Calculated volume per atom, Drude plasma energy and product of resistivity and mean free path are tabulated for 20 crystals of two elements. Calculations were done with r2SCAN in the unnamed plane-wave code. No calculation was needed for the mean atomic mass, which follows directly from the formula.

| crystal | mean atomic mass (u) | volume per atom (Å³) | Drude plasma energy (eV) | resistivity × mean free path (×10⁻¹⁶ Ω m²) |
|---|---|---|---|---|
| CaMg3 (Fm-3m) | 28.25 | 25.983 | 5.006 | 15.163 |
| Al3Ni (Pmmm) | 34.91 | 13.778 | 7.826 | 7.606 |
| V5Ru (Cmmm) | 59.30 | 13.164 | 6.068 | 6.417 |
| TiGa2 (I4/mmm) | 62.44 | 15.978 | 5.468 | 9.934 |
| V2Sn (I4/mmm) | 73.53 | 15.672 | 3.887 | 13.068 |
| Cu2Ru (CdI2 type) | 76.05 | 12.368 | 6.864 | 6.340 |
| TiNb3 (P4/mmm) | 81.65 | 17.765 | 6.937 | 4.871 |
| NbAs (NiAs type) | 83.91 | 17.824 | 2.483 | 24.736 |
| VMo3 (Fm-3m) | 84.70 | 14.989 | 7.526 | 7.331 |
| ZnPd (P4/mmm) | 85.90 | 13.924 | 7.396 | 11.027 |
| Ru5Mo (P-6m2) | 100.22 | 13.842 | 7.263 | 5.593 |
| RhRu (P3m1) | 101.99 | 13.634 | 7.798 | 4.998 |
| TaAl (CsCl type) | 103.97 | 16.486 | 6.386 | 6.996 |
| W2Ge3 (I4/mmm) | 117.11 | 15.134 | 4.889 | 13.243 |
| TiOs (CsCl type) | 119.05 | 14.618 | 4.197 | 21.962 |
| CuPt (NiAs type) | 129.31 | 15.075 | 5.342 | 7.684 |
| Ag3Pt (Cu3Au type) | 129.67 | 16.621 | 7.126 | 10.606 |
| TaNb (CsCl type) | 136.93 | 18.032 | 9.028 | 4.116 |
| WMo (CsCl type) | 139.90 | 15.760 | 7.352 | 7.513 |
| AgPt (R-3m) | 151.48 | 16.018 | 7.181 | 8.761 |

A larger product of resistivity and mean free path mostly goes with a lower Drude plasma energy here. Against this trend, the Drude plasma energy of Al3Ni (7.826 eV) is higher than that of TiNb3 (6.937 eV), even though the product of resistivity and mean free path of Al3Ni (7.606 ×10⁻¹⁶ Ω m²) is larger than that of TiNb3 (4.871 ×10⁻¹⁶ Ω m²). Of all entries, TaNb has the highest Drude plasma energy (9.028 eV) and NbAs the lowest (2.483 eV).